Below are the band gap and ionisation energy of 7 films that contain lithium. The calculations used HSE06 as implemented in Quantum ESPRESSO. The crystal structures were relaxed with PBEsol before these calculations.

| crystal | crystal structure | film | band gap (eV) | ionisation energy (eV) |
|---|---|---|---|---|
| Li2BrCl(11-20) | – | 8 Å, Cl at the surface | 6.4 | 8.04 |
| LiBr(10-10) | wurtzite | 10.7 Å | 6.0 | 7.88 |
| Li2IBr(11-20) | – | 8 Å, I at the surface | 5.7 | 7.64 |
| LiC(010) | Immm | 12.0 Å | 4.0 | 7.15 |
| Li2BrF(11-20) | – | 8 Å, F at the surface | 5.9 | 7.11 |
| LiAg2BrCl2(11-20) | P3m1 | 7.7 Å | 3.4 | 7.11 |
| Li2Cu4S3(001) | – | 8 Å, Li at the surface | 1.6 | 3.75 |

Li2BrCl(11-20) has the highest ionisation energy in the table, 8.04 eV, and Li2Cu4S3(001) has the lowest ionisation energy, 3.75 eV. Compared pair by pair, the crystal whose band gap is larger usually has the higher ionisation energy too. Li2BrF(11-20) and LiC(010) run counter to this tendency. The band gap of Li2BrF(11-20) (5.9 eV) exceeds that of LiC(010) (4.0 eV), whereas the ionisation energy of Li2BrF(11-20) (7.11 eV) is lower than that of LiC(010) (7.15 eV).